Calculations with PBEsol in VASP 6.6.1 gave the formation energy and effective hole mass for 11 crystals of space group P3m1, which are tabulated below. These results did not indicate whether all listed crystals are accessible in practice, and some of them have been described only on paper.

| crystal | formation energy (eV/atom) | hole mass (mₑ) |
|---|---|---|
| Y2ScAl3N6 | -1.3797 | 3.14 |
| ZrSi4C5 | -0.1100 | 0.42 |
| ZnBe3Se2S2 | -0.8567 | 0.50 |
| BaAlGeH | -0.5757 | 0.61 |
| Ga3InN4 | -0.4193 | 0.38 |
| Cd5HgS6 | -0.5446 | 0.27 |
| CaZn2Cd3S6 | -0.8441 | 0.56 |
| Si3GeO8 | -2.5398 | 1.76 |
| SiSn3O8 | -1.6085 | 2.98 |
| ZnCd2Se3 | -0.5724 | 0.19 |
| Mg6TeS5 | -1.2827 | 0.44 |

The largest effective hole mass in the table was found for Y2ScAl3N6, at 3.14 mₑ, and the smallest for ZnCd2Se3, at 0.19 mₑ. In general, a higher formation energy went together with a smaller effective hole mass, although not in every case. One deviation concerned ZrSi4C5 and ZnCd2Se3. Although ZrSi4C5 had the higher formation energy, with -0.1100 eV/atom against -0.5724 eV/atom, its effective hole mass (0.42 mₑ) was larger than that of ZnCd2Se3 (0.19 mₑ). Averaged over the 3 crystals that contain silicon, the effective hole mass was 1.72 mₑ. The remaining crystals averaged 0.76 mₑ.